Maximum shift of a host atom and density of states near the Fermi level across point defects in crystals that contain chromium

For this table we took 13 point defects in crystals that contain chromium and ran r2SCAN calculations in the unnamed plane-wave code to get their maximum shift of a host atom and density of states near the Fermi level.

```
crystal    crystal structure                               defect  max. shift of a host atom (Å)  DOS within 0.4 eV of the Fermi level (states/eV per atom)
TiCrC2                  R-3m  Ti-on-Cr antisite, cell of 28 atoms                           0.05                                                        0.5
CrMo3C2N2              P-6m2    N-on-C antisite, cell of 32 atoms                           0.05                                                        0.4
TiCrMo2B4               Amm2         Mo vacancy, cell of 23 atoms                           0.09                                                        0.4
CrAg2O2                P-3m1          O vacancy, cell of 34 atoms                           0.05                                                        0.3
Cr2Tl                 I4/mmm         Tl vacancy, cell of 26 atoms                           0.19                                                        0.8
CrAl                  P4/nmm         Al vacancy, cell of 31 atoms                           0.12                                                        0.6
Nb2Cr2CN              P2_1/m     H interstitial, cell of 25 atoms                           0.08                                                        0.4
NbCrW2P2                P4mm   W-on-Nb antisite, cell of 24 atoms                           0.03                                                        0.5
Cr2FeS4               spinel         Cr vacancy, cell of 27 atoms                           0.14                                                        0.3
Cr3B2                 P4/mbm   Cr-on-B antisite, cell of 30 atoms                           0.15                                                        0.7
CrMoCN                 P-6m2     N interstitial, cell of 33 atoms                           0.50                                                        0.4
NbCr2            cubic Laves  Cr-on-Nb antisite, cell of 24 atoms                           0.05                                                        0.9
CrB                     Cmcm     H interstitial, cell of 25 atoms                           0.08                                                        0.6
```

Here maximum shift of a host atom did not follow density of states near the Fermi level in either direction in any clear way. The N interstitial in CrMoCN stood out with the largest maximum shift of a host atom of the set, 0.50 Å, and the W-on-Nb antisite in NbCrW2P2 with the smallest maximum shift of a host atom, 0.03 Å. The 3 crystals that contain molybdenum had a mean maximum shift of a host atom of 0.21 Å, compared with 0.09 Å for the others.